For 11 crystals that contain indium, we calculated the effective electron mass and formation energy with LDA in CP2K, and the results are collected in the table below. The mean atomic mass is not a calculated quantity but follows directly from the chemical formula.

```
crystal,structure,electron mass (mₑ),formation energy (eV/atom),mean atomic mass (u)
Sc3In2N5,R-3m,0.59,-1.420,43
YAl2InN4,C2/m,0.49,-1.215,39
InBO3,R-3c,0.46,-2.300,35
ScInO3,R3c,0.40,-2.837,42
Sc2InN3,Immm,0.39,-1.570,41
ScInN2,Pmc2_1,0.37,-1.120,47
YAl3In2N6,Cm,0.23,-1.175,40
YInAg2Te4,I-4,0.19,-0.438,116
YScIn2N4,P-1,0.16,-1.120,52
In4Se3S,P3m1,0.07,-0.525,91
AlGa2In2As5,Cm,0.02,-0.302,77
```

There is a clear tendency for the formation energy to be lower in crystals whose effective electron mass is larger. Exceptions do occur. Sc3In2N5 has a larger effective electron mass than ScInO3 (0.59 mₑ against 0.40 mₑ), yet its formation energy is higher (-1.420 eV/atom against -2.837 eV/atom). Among the crystals listed, the largest effective electron mass is found for Sc3In2N5, at 0.59 mₑ, while AlGa2In2As5 has the smallest, at 0.02 mₑ.